Each row of the table is one of 16 crystals of space group Cm, with its formation energy and band gap as obtained from r2SCAN calculations in VASP.

| crystal | formation energy (eV/atom) | band gap (eV) |
|---|---|---|
| NbMoAs4 | −0.430 | 0.000 |
| Y2Sc3AlN6 | −1.863 | 0.718 |
| Mg2CdGe3O6 | −1.716 | 1.711 |
| MgZnGe2O6 | −1.891 | 1.037 |
| Si10GeC | 0.163 | 0.000 |
| TaNb5Bi6 | 0.302 | 0.000 |
| Si5Ge4SnC2 | 0.219 | 0.000 |
| Sc3AlGa3N7 | −1.176 | 1.563 |
| Ge2BiSb3Te8 | 0.029 | 0.000 |
| W3Si4Ge2 | −0.138 | 0.000 |
| TaNb2CoRu8 | −0.143 | 0.000 |
| Al3Ga3Sb4As2 | −0.317 | 0.752 |
| Ta3Nb4VC8 | −0.250 | 0.000 |
| Si4Ge4SnPbC2 | 0.420 | 0.000 |
| Ga4Bi2AsP | −0.148 | 0.000 |
| Si2GeSnC | 0.395 | 0.000 |

At 0.420 eV/atom, the formation energy of Si4Ge4SnPbC2 is the highest in this set, while MgZnGe2O6 has the lowest formation energy, −1.891 eV/atom. Across most of the table, the crystals with a higher formation energy are the ones with a smaller band gap. MgZnGe2O6 and Mg2CdGe3O6 are one counterexample. The formation energy of Mg2CdGe3O6 (−1.716 eV/atom) is higher than that of MgZnGe2O6 (−1.891 eV/atom), but the band gap of Mg2CdGe3O6 (1.711 eV) is larger than that of MgZnGe2O6 (1.037 eV). If only the 3 crystals that contain tin are considered, the mean formation energy is 0.345 eV/atom. The remaining crystals give a mean of −0.583 eV/atom.

Calculations of this kind do not show whether all of these crystals can be made, and some of them exist only on paper.